Computed density and volume per atom across a set of crystals that contain titanium

Using VASP 6.6.1, the density and volume per atom of the 12 crystals that contain titanium collected in this table were computed with PBE. The column of mean atomic masses is derived from the formulas rather than computed.

```
crystal             density (g/cm³)  mean atomic mass (u)  volume per atom (Å³)
HfTi3O8 (Cmmm)                  6.4                  37.5                  9.79
Li2TiO2 (Immm)                  2.9                  18.7                 10.57
TiCo2 (P6/mmm)                  7.3                  55.2                 12.49
Ti2C5 (P-6m2)                   2.9                  22.3                 12.90
Ti3NiSi4 (P4mm)                 4.6                  39.3                 14.20
TiAl (P1)                       3.8                  37.4                 16.54
Ti4Mo (I4/m)                    5.6                  57.5                 16.90
TiBr (P4/mmm)                   6.0                  63.9                 17.61
TiNb3 (Cu3Au type)              7.4                  81.6                 18.26
Ti4Pt3 (Pm-3m)                  9.5                 111.0                 19.32
ScTiSe (P-6m2)                  4.9                  57.3                 19.48
Ti2Te (Pn-3m)                   3.6                  74.4                 34.00
```

Crystals with a larger volume per atom tend to have a higher mean atomic mass as well. This does not hold for TiAl compared with TiCo2. With a larger volume per atom, 16.54 Å³ versus 12.49 Å³, TiAl nonetheless has a lower mean atomic mass, 37.4 u versus 55.2 u. Another exception concerns Ti2C5 and HfTi3O8: Ti2C5 has the larger volume per atom of the two (12.90 Å³ versus 9.79 Å³), yet its mean atomic mass (22.3 u) is lower than that of HfTi3O8 (37.5 u). Compared with measurement, PBE usually overestimates volumes slightly and so underestimates densities slightly.